**Computed maximum atomic spin moment and gap between filled and empty levels across point defects in crystals that contain sodium**

Below are 11 point defects in crystals that contain sodium. For each, the table gives maximum atomic spin moment and gap between filled and empty levels, calculated with LAK in VASP 6.6.1. Before these calculations, the crystal structures had been relaxed with another method, r2SCAN.

<table>
<tr><th>crystal</th><th>crystal structure</th><th>defect</th><th>max. spin moment of an atom (μB)</th><th>gap between filled and empty levels (eV)</th></tr>
<tr><td>Na2MoO4</td><td>spinel</td><td>F-doped, cell of 28 atoms</td><td>0.72</td><td>1.030</td></tr>
<tr><td>NaIO4</td><td>I4_1/a</td><td>N-doped, cell of 24 atoms</td><td>0.62</td><td>1.758</td></tr>
<tr><td>Na3SbO4</td><td>P2/c</td><td>6.25% N</td><td>0.61</td><td>1.746</td></tr>
<tr><td>NaCl</td><td>rock salt</td><td>Cl interstitial, cell of 33 atoms</td><td>0.39</td><td>1.465</td></tr>
<tr><td>NaScSe2O6</td><td>Pnma</td><td>Hf-doped, cell of 40 atoms</td><td>0.28</td><td>0.755</td></tr>
<tr><td>Na4HgP2</td><td>R-3m</td><td>Sn-doped, cell of 28 atoms</td><td>0.28</td><td>0.000</td></tr>
<tr><td>NaMgBO3</td><td>C2/c</td><td>25% Ge</td><td>0.27</td><td>1.358</td></tr>
<tr><td>NaSnP</td><td>P6_3mc</td><td>P interstitial, cell of 25 atoms</td><td>0.19</td><td>0.000</td></tr>
<tr><td>NaCdP</td><td>P6_3mc</td><td>P interstitial, cell of 25 atoms</td><td>0.17</td><td>0.000</td></tr>
<tr><td>NaSbO2</td><td>C2/c</td><td>Sb vacancy, cell of 31 atoms</td><td>0.09</td><td>0.000</td></tr>
<tr><td>RbNaF2</td><td>R-3m</td><td>F vacancy, cell of 27 atoms</td><td>0.03</td><td>0.412</td></tr>
</table>

Gap between filled and empty levels and maximum atomic spin moment tend to move together. Where the gap between filled and empty levels is larger, the maximum atomic spin moment is mostly larger. The F vacancy in RbNaF2 goes against this. Its gap between filled and empty levels is larger than that of Sn-doped Na4HgP2, 0.412 eV against 0.000 eV. Yet its maximum atomic spin moment is smaller: 0.03 μB against 0.28 μB. The same happens with Na3SbO4 with 6.25% N and F-doped Na2MoO4. Here Na3SbO4 with 6.25% N has a larger gap between filled and empty levels (1.746 eV, compared with 1.030 eV for F-doped Na2MoO4). Its maximum atomic spin moment, however, is smaller. The values are 0.61 μB for Na3SbO4 with 6.25% N and 0.72 μB for F-doped Na2MoO4.